The rows hold 8 crystals of space group Fd-3m. Their density and volume per atom are calculated values, obtained with PBE in VASP. Mean atomic mass comes from the formula alone, not from the calculations.

```
crystal,density (g/cm³),volume per atom (Å³),mean atomic mass (u)
NiGe,7.92,13.8,65.66
Ru,11.45,14.7,101.07
PdGe,9.09,16.4,89.53
PtGe,13.28,16.7,133.86
InAs,6.94,22.7,94.87
Zn2BF,2.81,23.8,40.14
CdBr,5.84,27.3,96.16
RbIn,4.43,37.5,100.14
```

- Density and volume per atom run in opposite directions, as a rule. A higher density mostly comes with a smaller volume per atom.
- Exceptions exist. Take PtGe: its density, 13.28 g/cm³, is higher than that of NiGe, 7.92 g/cm³. Yet its volume per atom, 16.7 Å³, is larger than that of NiGe, 13.8 Å³.
- PtGe is denser than NiGe, although its volume per atom is larger. The reason is atomic mass: 133.86 u on average, against 65.66 u. Density is mean atomic mass over volume per atom, so this explains it fully.
- No crystal in the table exceeds RbIn in volume per atom, at 37.5 Å³. None falls below NiGe, at 13.8 Å³.